Crystals of two elements: minimum direct gap and effective electron mass

For 9 crystals of two elements, the minimum direct gap and effective electron mass were calculated with PBE+D3 using CP2K 2026.2, and the results are collected below. Each crystal structure had first been relaxed with PBEsol, and these calculations build on that. Unlike the other columns, the mean atomic mass is not computed but simply read off from the formula.

```
crystal            minimum direct gap (eV)  electron mass (mₑ)  mean atomic mass (u)
LuF3 (P-3c1)                          8.19               0.494                  58.0
AlN (wurtzite)                        4.13               0.303                  20.5
Ga2O3 (R-3c)                          2.94               0.226                  37.5
BP (wurtzite)                         2.78               0.348                  20.9
GaN (wurtzite)                        1.92               0.171                  41.9
GeC (R-3m)                            1.86               0.304                  42.3
SnO2 (rutile)                         0.91               0.168                  50.2
Ga2S3 (R-3c)                          0.78               0.080                  47.1
InP (zinc blende)                     0.65               0.051                  72.9
```

The minimum direct gap mostly rises along with the effective electron mass. It does not hold for BP and AlN. Here the crystal with the larger effective electron mass, BP (0.348 mₑ against 0.303 mₑ), is also the one whose minimum direct gap is smaller (2.78 eV against 4.13 eV).

Looking at the effective electron mass, InP is at the low end of the table with 0.051 mₑ and LuF3 at the high end with 0.494 mₑ. Averaged over the 3 crystals that contain gallium, the effective electron mass is 0.159 mₑ. For the rest it is 0.278 mₑ.